# Calculated maximum atomic spin moments of crystals that contain fluorine

The table below lists the maximum atomic spin moments of 7 crystals that contain fluorine, calculated at the r2SCAN level with VASP. Structural relaxation was carried out separately, with PBE+U, prior to these calculations. Mean atomic masses are taken from the formulae rather than from the calculations.

```json
[
  {"crystal": "NaMnCoF6", "structure": "P4_2nm", "max. spin moment of an atom (μB)": 3.8, "mean atomic mass (u)": 27.9},
  {"crystal": "V4Cr2O9F3", "structure": "Amm2", "max. spin moment of an atom (μB)": 2.9, "mean atomic mass (u)": 28.3},
  {"crystal": "FeAs2F12", "structure": "I-42d", "max. spin moment of an atom (μB)": 3.8, "mean atomic mass (u)": 28.9},
  {"crystal": "VSeO4F", "structure": "C2/c", "max. spin moment of an atom (μB)": 1.8, "mean atomic mass (u)": 30.4},
  {"crystal": "NaFeSn2F11", "structure": "C2/m", "max. spin moment of an atom (μB)": 3.7, "mean atomic mass (u)": 35.0},
  {"crystal": "LiCoAgF4", "structure": "P2", "max. spin moment of an atom (μB)": 2.8, "mean atomic mass (u)": 35.7},
  {"crystal": "VTl5F9", "structure": "Pmc2_1", "max. spin moment of an atom (μB)": 1.0, "mean atomic mass (u)": 82.9}
]
```

Broadly, maximum atomic spin moment and mean atomic mass move in opposite directions: where the maximum atomic spin moment is larger, the mean atomic mass is usually lower. Compare FeAs2F12 with V4Cr2O9F3: maximum atomic spin moment 3.8 μB against 2.9 μB, mean atomic mass 28.9 u against 28.3 u. Here the larger maximum atomic spin moment comes with a higher mean atomic mass, contrary to the tendency. The 3 crystals that contain vanadium have a mean maximum atomic spin moment of 1.9 μB, against 3.5 μB for the remainder.